Crystals of three elements: elastic constant C11, volume per atom and elastic constant C12

Calculations with PET-OMat-S in UPET 0.3.1 gave the elastic constant C11, volume per atom and elastic constant C12 of 9 crystals of three elements, which are collected in this table.

| crystal | structure | C11 (GPa) | volume per atom (Å³) | C12 (GPa) |
|---|---|---|---|---|
| TlGeI3 | R3m | 15.3 | 46.36 | 6.58 |
| Li3TaTe4 | Pm-3m | 106.9 | 26.41 | 6.81 |
| ZrWSe8 | P422 | 115.5 | 23.05 | 23.93 |
| ScMn2Sb2 | P-3m1 | 70.2 | 22.59 | 24.32 |
| TiSi4C5 | I-4m2 | 422.6 | 11.05 | 29.13 |
| CaMg2P2 | P-3m1 | 115.5 | 21.78 | 37.83 |
| InCuAu | half-Heusler | 69.8 | 20.78 | 80.02 |
| Co8NiRu | P3m1 | 325.3 | 11.22 | 127.95 |
| CoPtMo2 | I4/mmm | 323.8 | 14.19 | 239.09 |

The volume per atom ranged from 11.05 Å³ for TiSi4C5 to 46.36 Å³ for TlGeI3. Crystals with a higher elastic constant C12 mostly had a smaller volume per atom. InCuAu and TiSi4C5 went against this. With an elastic constant C12 of 80.02 GPa, InCuAu exceeded TiSi4C5, at 29.13 GPa, yet the volume per atom of InCuAu was 20.78 Å³ and thus larger than the 11.05 Å³ of TiSi4C5.